## Computed surface energy, density of states near the Fermi level and maximum atomic spin moment for films with (11-20) faces

The table below gives the surface energy, density of states near the Fermi level and maximum atomic spin moment of 6 films with (11-20) faces, all calculated with PBE in SIESTA.

| crystal | crystal structure | film | surface energy (J/m²) | DOS within 0.2 eV of the Fermi level (states/eV per atom) | max. spin moment of an atom (μB) |
|---|---|---|---|---|---|
| MnCu(11-20) | R-3m | 7.7 Å | 1.790 | 0.78 | 4.080 |
| FeCoNi(11-20) | P3m1 | 8.0 Å | 2.495 | 0.93 | 2.890 |
| CoCu(11-20) | WC type | 7.5 Å | 2.334 | 1.10 | 1.876 |
| FeCo(11-20) | WC type | 3.7 Å | 2.462 | 1.14 | 3.030 |
| CoNiCu(11-20) | P3m1 | 5.0 Å | 2.505 | 1.15 | 1.920 |
| TiIn(11-20) | WC type | 7.7 Å | 1.055 | 1.17 | 0.941 |

CoNiCu(11-20) has the highest surface energy in the table, at 2.505 J/m², and TiIn(11-20) the lowest, at 1.055 J/m². The maximum atomic spin moment does not follow the surface energy in any clear way in this set.